## Crystals that contain barium: volume per atom, maximum atomic spin moment and formation energy

The following table contains volume per atom, maximum atomic spin moment and formation energy for 12 crystals that contain barium. The values were calculated with VASP 6.6.1 at the PBE+U level. No calculation is required for the mean atomic mass, which is determined by the formula.

```
crystal              volume per atom (Å³)  max. spin moment of an atom (μB)  mean atomic mass (u)  formation energy (eV/atom)
Ba3Gd2Al5Sn (P-6m2)                 29.48                               7.1                  89.1                      -0.225
BaMn3SnO9 (P-6c2)                   16.36                               3.2                  40.3                      -1.899
BaFe2Ge2O8 (P-3c1)                  17.20                               4.2                  40.2                      -2.188
RbBaCrO3 (Cmce)                     19.27                               3.0                  53.8                      -2.255
BaCo2B2O6 (I4/mcm)                  14.41                               2.7                  33.9                      -2.383
Ba3VAgO6 (R-3c)                     16.25                               0.0                  60.6                      -2.546
Ba3VCoO7 (Aea2)                     14.61                               2.9                  52.8                      -2.599
BaSrV4O8 (P2_1)                     16.49                               1.9                  39.8                      -2.621
Ba2V2O7 (Cmcm)                      13.53                               0.0                  44.4                      -2.768
Ba3V2MoO9 (P1)                      13.82                               1.8                  50.3                      -2.808
BaCrCoF7 (C2/c)                     14.32                               2.9                  38.1                      -3.187
Ba2VSi2O8 (P4bm)                    15.06                               1.0                  39.2                      -3.230
```

Crystals with a higher formation energy tend to have a larger maximum atomic spin moment as well. This tendency is not followed by Ba3VAgO6 and BaCrCoF7. Although Ba3VAgO6 has the higher formation energy (-2.546 eV/atom against -3.187 eV/atom), its maximum atomic spin moment is smaller (0.0 μB against 2.9 μB). The 6 crystals that contain vanadium have a mean maximum atomic spin moment of 1.3 μB, the others one of 3.9 μB.

Whether each of these crystals can actually be made is not shown by such calculations, and some are known only on paper.